Calculated values of the distance to the site's neighbours and change in volume per atom follow for 14 point defects in crystals that contain tin. The method is PBE, and the program is GPAW.

```
crystal,crystal structure,defect,mean distance to neighbours (Å),change in volume (%)
Si2Ge3Sn7,P3m1,14.3% Ga,2.67,-3.9
Si8GeSn,R3m,"Ga-doped, cell of 40 atoms",2.42,-1.3
GeSnTeSe,R3m,"Br-doped, cell of 28 atoms",3.02,-0.4
Ge7Sn,Pmm2,"As-doped, cell of 32 atoms",2.56,-0.4
Cs2SnCl6,Fm-3m,"In-doped, cell of 36 atoms",2.55,-0.3
Si6GeSn,P-42m,"As-doped, cell of 32 atoms",2.48,-0.2
Si3Ge4Sn,P3m1,"Al-doped, cell of 32 atoms",2.46,0.4
Sr2TiSnO6,I4/m,"Nb-doped, cell of 40 atoms",1.99,1.8
Ge11Sn,P3m1,"Bi-doped, cell of 48 atoms",2.75,2.0
SiGe2Sn3,P3m1,"Bi-doped, cell of 24 atoms",2.85,2.0
LiSnTeSe,R3m,14.3% Br,2.99,2.2
Si2Ge5Sn,Cm,10% In,2.65,2.8
Si3Sn2C5,P3m1,"P-doped, cell of 30 atoms",2.26,3.7
Si4Ge3Sn,Pm,16.7% Bi,2.71,4.3
```

Highest value of distance to the site's neighbours: Br-doped GeSnTeSe, 3.02 Å. Lowest value: Nb-doped Sr2TiSnO6, 1.99 Å. The distance to the site's neighbours does not follow the change in volume per atom in any evident way in this table.